## Crystals of space group R3 that contain oxygen: volume per atom and maximum atomic spin moment

We calculated volume per atom and maximum atomic spin moment for 8 crystals of space group R3 that contain oxygen with PBE+U, using VASP. The table gives the results. Mean atomic masses are taken from the formulas, not from the calculations.

| crystal | mean atomic mass (u) | volume per atom (Å³) | max. spin moment of an atom (μB) |
|---|---|---|---|
| Li7VO6 | 14 | 8.85 | 0.0 |
| Ga3CoO6 | 36 | 9.76 | 0.0 |
| Al2FeSbO6 | 33 | 10.65 | 4.3 |
| InCo2AsO6 | 40 | 10.92 | 2.7 |
| CrCo3Bi4O12 | 63 | 12.76 | 2.8 |
| YMn2SbO6 | 42 | 12.82 | 4.6 |
| NbVPbO6 | 50 | 13.80 | 0.0 |
| CaVSb2O6 | 43 | 15.30 | 1.0 |

Of the crystals listed, CaVSb2O6 has the largest volume per atom (15.30 Å³) and Li7VO6 the smallest volume per atom (8.85 Å³). Where the mean atomic mass is higher, the volume per atom is mostly larger as well. An exception: the mean atomic mass of CrCo3Bi4O12 is higher than that of CaVSb2O6 (63 u against 43 u), whereas its volume per atom is smaller (12.76 Å³ against 15.30 Å³).